With r2SCAN+rVV10 in the unnamed plane-wave code, we calculate the gap between filled and empty levels and maximum atomic spin moment of 10 point defects in crystals that contain sulfur and list them below.

```
crystal    crystal structure                              defect  gap between filled and empty levels (eV)  max. spin moment of an atom (μB)
ZnS              zinc blende                            6.25% Co                                     1.892                               2.4
CrPS4                   C2/m  P-on-Cr antisite, cell of 36 atoms                                     1.015                               2.7
Ga2TeS2               I4_1md          As-doped, cell of 30 atoms                                     0.857                               0.4
CrSBr                   Pmmn        Cr vacancy, cell of 35 atoms                                     0.161                               2.8
SnS2                  P6_3mc          Cd-doped, cell of 54 atoms                                     0.115                               0.2
CdAg2SiS4             Pmn2_1          Ga-doped, cell of 32 atoms                                     0.000                               0.2
HfS2               CdI2 type          Ir-doped, cell of 27 atoms                                     0.000                               0.3
BaS2                    C2/c        Ba vacancy, cell of 23 atoms                                     0.000                               0.1
ZrS2               CdI2 type          Ge-doped, cell of 27 atoms                                     0.000                               0.8
CaSO4                   Cmcm        Ca vacancy, cell of 47 atoms                                     0.000                               0.1
```

On the whole, the crystals with the larger gap between filled and empty levels also have the larger maximum atomic spin moment. The tendency fails for Cd-doped SnS2 against Ge-doped ZrS2: the gap between filled and empty levels of Cd-doped SnS2 is larger (0.115 eV versus 0.000 eV), and still its maximum atomic spin moment is smaller (0.2 μB versus 0.8 μB). Likewise, ZnS with 6.25% Co has a larger gap between filled and empty levels than the Cr vacancy in CrSBr (1.892 eV against 0.161 eV), and still its maximum atomic spin moment of 2.4 μB is smaller than the 2.8 μB we compute for the Cr vacancy in CrSBr.